# Computed maximum zone-centre phonon frequency without LO shift, density, lattice parameter a and minimum optical phonon frequency for a set of crystals of space group Fm-3m that contain iodine

Calculations with PBEsol in VASP 6.6.1 gave the maximum zone-centre phonon frequency without LO shift, density, lattice parameter a and minimum optical phonon frequency of the 11 crystals of space group Fm-3m that contain iodine shown below.

| crystal | max. phonon at Γ, no LO shift (cm⁻¹) | density (g/cm³) | a (Å) | min. optical phonon at Γ (cm⁻¹) |
|---|---|---|---|---|
| Cs2PdI6 | 200.72 | 5.4 | 11.1810 | 30.66 |
| Ba2NaIO6 | 713.47 | 6.0 | 8.3064 | 21.47 |
| Cs2GeI6 | 161.88 | 5.0 | 11.3343 | 18.24 |
| Cs2TeI6 | 162.13 | 4.9 | 11.6087 | 12.66 |
| Cs2SnI6 | 157.02 | 4.9 | 11.5564 | 10.16 |
| Rb2LuAgI6 | 142.40 | 5.0 | 11.7441 | -28.99 |
| K2SnI6 | 162.18 | 4.3 | 11.4029 | -32.54 |
| K2LuCuI6 | 145.65 | 4.8 | 11.4459 | -34.47 |
| K2ScCuI6 | 194.28 | 4.4 | 11.2999 | -35.15 |
| Na2LuAgI6 | 147.38 | 4.6 | 11.6705 | -71.78 |
| Na2PdI6 | 213.96 | 4.8 | 10.8382 | -72.62 |

The density and the minimum optical phonon frequency broadly increase together across the table. The trend does not hold for Na2PdI6 against K2SnI6. Although Na2PdI6 has a higher density, 4.8 g/cm³ compared with 4.3 g/cm³, its minimum optical phonon frequency of -72.62 cm⁻¹ is lower than the -32.54 cm⁻¹ of K2SnI6. Ba2NaIO6 shows the highest density of the set, 6.0 g/cm³, and K2SnI6 the lowest, 4.3 g/cm³. Negative entries in the table denote imaginary phonon frequencies. Their presence indicates that the structure is not stable in this form. It should be kept in mind that such calculations do not establish whether these crystals can all be made. Some exist only on paper.